Below you find the Drude plasma energy and product of resistivity and mean free path for 8 crystals with the bcc structure. The numbers are calculated values. We used PW91 in FLEUR MaX-R8.1. The geometry of each crystal was relaxed earlier, using PBEsol.

| crystal | Drude plasma energy (eV) | resistivity × mean free path (×10⁻¹⁶ Ω m²) |
|---|---|---|
| Nb | 9.4 | 3.8 |
| Ta | 9.1 | 4.1 |
| Mo | 8.9 | 5.8 |
| V | 8.4 | 3.3 |
| W | 7.9 | 7.8 |
| Li | 6.7 | 9.4 |
| K | 4.2 | 21.8 |
| Sr | 2.6 | 30.4 |

Of all crystals here, Sr has the largest product of resistivity and mean free path: 30.4 ×10⁻¹⁶ Ω m². V has the smallest product of resistivity and mean free path: 3.3 ×10⁻¹⁶ Ω m². Crystals with a larger product of resistivity and mean free path tend to have a lower Drude plasma energy. Take Ta and V. The product of resistivity and mean free path of Ta is larger, 4.1 ×10⁻¹⁶ Ω m² against 3.3 ×10⁻¹⁶ Ω m². But its Drude plasma energy is higher, 9.1 eV against 8.4 eV.